For 6 crystals of three elements, we calculated the mean nearest-neighbour distance and formation energy with PBEsol as implemented in the unnamed code.

| crystal | structure | mean nearest-neighbour distance (Å) | formation energy (eV/atom) |
|---|---|---|---|
| Co3Ni3Mo2 | Pmmm | 2.487 | -0.009 |
| AlGa4Co5 | P4/mmm | 2.454 | -0.392 |
| Mg5HgS6 | P3m1 | 2.458 | -1.220 |
| HgSn3Se4 | R-3m | 2.929 | -0.358 |
| Mg5ZnO6 | P4/mmm | 2.104 | -2.536 |
| ScZnAu6 | Cm | 2.840 | -0.328 |

The largest mean nearest-neighbour distance in the table belongs to HgSn3Se4, at 2.929 Å, and the smallest mean nearest-neighbour distance to Mg5ZnO6, at 2.104 Å. On the whole, the mean nearest-neighbour distance and the formation energy rise together, with a larger mean nearest-neighbour distance mostly matching a higher formation energy. A departure from this pattern appears for HgSn3Se4 and Co3Ni3Mo2. The mean nearest-neighbour distance is larger for HgSn3Se4 (2.929 Å) than for Co3Ni3Mo2 (2.487 Å), yet the formation energy is lower for HgSn3Se4 (-0.358 eV/atom) than for Co3Ni3Mo2 (-0.009 eV/atom). Despite a similar mean nearest-neighbour distance, 2.487 Å for Co3Ni3Mo2 and 2.458 Å for Mg5HgS6, the two crystals differ clearly in formation energy: -0.009 eV/atom against -1.220 eV/atom.